Listed here are 8 crystals of space group I-42m with their density, band gap and volume per atom, each obtained from a WC calculation in SIESTA.

| crystal | density (g/cm³) | band gap (eV) | volume per atom (Å³) |
|---|---|---|---|
| SrCaZr2O6 | 5.04 | 3.70 | 13.39 |
| SrZr2PbO6 | 6.84 | 3.31 | 13.93 |
| K3TaO8 | 3.99 | 3.07 | 14.76 |
| ZnAu2SiS4 | 6.25 | 0.46 | 20.43 |
| Cu2HgSnS4 | 5.62 | 0.00 | 21.24 |
| Au2HgSiTe4 | 7.56 | 0.00 | 31.12 |
| ZnAu2GeS4 | 6.45 | 0.00 | 21.25 |
| Cu2HgGeTe4 | 6.59 | 0.00 | 28.71 |

Where the band gap is larger, the volume per atom is usually smaller.

With WC, calculated band gaps usually come out smaller than measured values.